## Calculated outward shift of the neighbours and defect formation energy of point defects in crystals that contain silicon

For 8 point defects in crystals that contain silicon, the table gives the outward shift of the neighbours and defect formation energy as calculated with PET-OMat-S in UPET.

| crystal | crystal structure | defect | mean outward shift of neighbours (Å) | defect formation energy (eV) |
|---|---|---|---|---|
| Ge2SiN4 | Imma | Ge vacancy (4-fold site), cell of 27 atoms | 0.26 | 7.0 |
| Mg2SiGeN4 | P2_1 | Mg vacancy (site 1 of 2), cell of 31 atoms | 0.18 | 6.0 |
| SiSnC2 | P3m1 | Sn vacancy (site 2 of 2), cell of 31 atoms | 0.08 | 5.4 |
| Si3Ge3N8 | R-3m | Ge vacancy (6-fold site), cell of 27 atoms | 0.08 | 6.9 |
| Hf5Si3 | P6_3/mcm | Si vacancy, cell of 31 atoms | 0.00 | 3.5 |
| CoNiSi4 | R-3m | Co vacancy, cell of 23 atoms | −0.07 | 3.0 |
| SiGe | P3m1 | Si vacancy (next to 3 Ge and 1 Si), cell of 23 atoms | −0.13 | 2.6 |
| Si7Ge5 | Cm | Si vacancy (site 6 of 7), cell of 35 atoms | −0.26 | 2.8 |

The defect formation energy ranges from 2.6 eV for the Si vacancy in SiGe to 7.0 eV for the Ge vacancy in Ge2SiN4. As a tendency, the outward shift of the neighbours is larger in those crystals whose defect formation energy is higher. The tendency does not hold for the Ge vacancy in Si3Ge3N8 and the Mg vacancy in Mg2SiGeN4. Although the Ge vacancy in Si3Ge3N8 has a higher defect formation energy (6.9 eV, compared with 6.0 eV), its outward shift of the neighbours is smaller: 0.08 Å against 0.18 Å. Averaged over the 3 crystals that contain nitrogen, the defect formation energy is 6.6 eV. Over the remaining crystals it is 3.5 eV.

Energies of the neutral defects are referred to the pure elements, with which the atoms are exchanged.